## Calculated volume per atom and density of crystals of space group P4/mmm

Here we compare 7 crystals of space group P4/mmm in terms of their volume per atom and density. The values were computed with RPBE, using the unnamed code. The mean atomic mass is included for reference. It comes from the formula, not from the calculations.

```
crystal  volume per atom (Å³)  mean atomic mass (u)  density (g/cm³)
TaSbSe                   25.2                   127              8.4
NiPt                     13.7                   127             15.4
FePt                     14.4                   125             14.5
MnPt                     15.6                   125             13.3
NaBi                     30.2                   116              6.4
ZnNi                     12.5                    62              8.3
Al2Cu                    16.7                    39              3.9
```

- In this set, no crystal exceeds NiPt in density (15.4 g/cm³), and none falls below Al2Cu (3.9 g/cm³).
- Crystals with a higher density mostly show a higher mean atomic mass too, even if a few do not follow this pattern.
- The tendency breaks down for FePt and TaSbSe: FePt has the higher density of the two (14.5 g/cm³ against 8.4 g/cm³), yet its mean atomic mass (125 u) is lower than that of TaSbSe (127 u).
- One might expect the crystal with heavier atoms to be the denser one. For TaSbSe and FePt this is not so, because the volume per atom of TaSbSe, 25.2 Å³, is enough above that of FePt, 14.4 Å³, to make TaSbSe the less dense.
- If we separate out the 3 crystals that contain platinum, their mean density comes to 14.4 g/cm³, while the rest average 6.8 g/cm³.
- Although TaSbSe and ZnNi share nearly the same density (8.4 g/cm³ versus 8.3 g/cm³), they differ clearly in mean atomic mass, at 127 u and 62 u.